The table we put together listed the minimum direct gap, electronic permittivity and static permittivity of 12 crystals that contain oxygen, all calculated with r2SCAN in the unnamed plane-wave code.

```
crystal            minimum direct gap (eV)  electronic relative permittivity  static relative permittivity
B3BiO6 (C2)                           4.96                             3.310                           8.6
AlCuO2 (R-3m)                         2.86                             5.251                           9.0
HfZnO3 (R-3)                          4.86                             4.328                          19.7
LiAlO2 (R-3m)                         7.60                             2.909                          11.0
Pb3O4 (Pbam)                          1.90                             5.906                          22.8
Ca2ZnO3 (P-3m1)                       3.96                             3.926                          22.2
Lu4S5O (C2)                           2.93                             5.685                          17.6
LuTa3O9 (Pnma)                        3.23                             5.120                          39.6
GaAgO2 (P6_3/mmc)                     2.32                             5.576                          10.6
Ca2CdO3 (P-3m1)                       3.29                             3.991                          14.8
Ga2O3 (R-3c)                          3.81                             4.005                          14.1
Sr2SnO4 (Cmce)                        3.76                             3.637                          17.8
```

Crystals whose minimum direct gap was larger usually had an electronic permittivity that was lower, with some exceptions. One exception was HfZnO3 against Sr2SnO4. HfZnO3 had the larger minimum direct gap (4.86 eV against 3.76 eV), yet its electronic permittivity was higher, 4.328 against 3.637. Looking down the minimum direct gap column, LiAlO2 came out on top with 7.60 eV, while Pb3O4 was at the other end with 1.90 eV.